## Worked example: minimum direct gap and effective electron mass of crystals that contain oxygen

Using VASP at the vdW-DF-cx level, we computed the minimum direct gap and effective electron mass of 8 crystals that contain oxygen. The table collects these results. The crystal structures had been relaxed with r2SCAN before these calculations.

```
crystal    structure  minimum direct gap (eV)  electron mass (mₑ)
Ba3HfGeO7       I4mm                      2.8                0.60
CaAl2SnO6        R32                      1.2                0.31
Na2H3CO4F     P2_1/m                      5.5                0.60
LaYAl2O6        Imm2                      4.1                0.78
BaCaTi2O6      Fm-3m                      1.8                0.57
BaSn2PbO6     P4/mmm                      1.8                0.22
SrCa2P2O8       R-3m                      5.5                1.52
Ca3HfGeO7       I4mm                      3.4                0.53
```

Compare the minimum direct gap with the effective electron mass: where one is larger, the other is usually larger too. The tendency does not hold for Na2H3CO4F and LaYAl2O6. The minimum direct gap of Na2H3CO4F is larger, 5.5 eV against 4.1 eV, but its effective electron mass, 0.60 mₑ, is smaller than that of LaYAl2O6, 0.78 mₑ. Averaged over the 3 crystals that contain barium, the minimum direct gap is 2.1 eV. For the remaining crystals the average is 3.9 eV.